# Crystals that contain nitrogen compared by longitudinal speed of sound, Young's modulus and transverse speed of sound

Calculations with MACE-MPA-0, run in MACE, supplied the longitudinal speed of sound, Young's modulus and transverse speed of sound of the 19 crystals that contain nitrogen collected in the table below.

```
crystal     structure  longitudinal speed of sound (km/s)  Young's modulus (GPa)  transverse speed of sound (km/s)
HfTi2CN2         P3m1                               7.846                 432.06                             4.603
TaNb3N4            Cm                               7.577                 409.07                             4.008
HfTiN2          P-6m2                               6.906                 398.31                             4.008
HfMo2N3         P-6m2                               7.047                 394.91                             3.781
TaCr2CN2         Amm2                               6.716                 350.08                             3.737
ZrHf2Ti3N6         Cm                               7.108                 336.14                             3.904
Zr2Hf3N5         R-3m                               6.306                 335.94                             3.444
Zr5NbN6         P-3m1                               7.531                 303.70                             3.997
YSc2InN4         P2/m                               7.638                 295.35                             4.594
Ta2NbVC2N2       P3m1                               6.220                 256.34                             2.971
YScIn2N4         Imma                               6.615                 247.19                             3.863
ZrHfMoN3         Imm2                               6.131                 228.76                             3.016
YScAlN3            Pm                               7.571                 219.77                             4.275
HfNbN            P3m1                               5.383                 217.22                             2.739
V3CN2            Amm2                               7.993                 210.57                             3.729
ZrMo2N3          C2/m                               6.738                 195.63                             2.973
Mn6ZnHgCN        P4mm                               5.256                 191.78                             2.988
Ta2VCN2            Pm                               5.151                 184.07                             2.427
In5AsP3N          R3m                               4.556                  70.88                             2.300
```

At one end of the range stands HfTi2CN2, whose transverse speed of sound of 4.603 km/s is the highest here. At the other end is In5AsP3N, with 2.300 km/s. As a rule, crystals with a higher transverse speed of sound here also have a higher longitudinal speed of sound, though the pattern is not without exceptions. The trend does not always hold. HfTiN2 has a higher transverse speed of sound than V3CN2 (4.008 km/s against 3.729 km/s), yet its longitudinal speed of sound is lower: 6.906 km/s compared with 7.993 km/s. Averaged over the 3 crystals that contain yttrium, the transverse speed of sound comes to 4.244 km/s. The remaining crystals average 3.414 km/s. A near tie in transverse speed of sound (2.973 km/s for ZrMo2N3, 2.988 km/s for Mn6ZnHgCN) does not carry over to the longitudinal speed of sound, which is 6.738 km/s for ZrMo2N3 and 5.256 km/s for Mn6ZnHgCN.